### Calculated density of states near the Fermi level and work function for films with (100) faces

The density of states near the Fermi level and work function of 14 films with (100) faces were calculated with vdW-DF-cx in SIESTA and are gathered in the table that follows. Before these calculations, each structure was relaxed with PBEsol.

| crystal | crystal structure | film | DOS within 0.2 eV of the Fermi level (states/eV per atom) | work function (eV) |
|---|---|---|---|---|
| WO2(100) | – | 10 Å, O at the surface | 0.38 | 5.81 |
| ZrCo2Si2(100) | I4/mmm | 7.4 Å | 0.99 | 4.34 |
| Hf4Nb2Si3(100) | – | 10 Å, Nb at the surface | 0.94 | 3.37 |
| W2SeO3(100) | – | 10 Å, Se at the surface | 0.50 | 4.09 |
| HfTiSi2(100) | Pmn2_1 | 5.5 Å | 0.52 | 3.78 |
| LaAl3Au(100) | I4mm | 8.7 Å | 0.64 | 3.78 |
| BaSrSi4(100) | I-4m2 | 6.7 Å | 0.40 | 2.83 |
| TaNi3(100) | Pmmn | 8.4 Å | 0.66 | 4.56 |
| PdF2(100) | P4_2/mnm | 4.8 Å | 0.89 | 6.51 |
| VReSi4(100) | – | 8 Å, Si at the surface | 0.66 | 4.46 |
| CaGa(100) | Cmcm | 3.9 Å | 0.45 | 1.45 |
| W2SO3(100) | – | 10 Å, S at the surface | 0.37 | 4.64 |
| VPt3(100) | I4/mmm | 5.8 Å | 1.11 | 4.96 |
| VReSi2Ge2(100) | – | 8 Å, Ge at the surface | 0.74 | 4.42 |

The highest density of states near the Fermi level in the set belongs to VPt3(100) (1.11 states/eV per atom), and the lowest belongs to W2SO3(100) (0.37 states/eV per atom). No consistent pattern links the work function to the density of states near the Fermi level among these crystals. The 3 crystals that contain oxygen have a mean density of states near the Fermi level of 0.42 states/eV per atom, while the remaining ones average 0.73 states/eV per atom.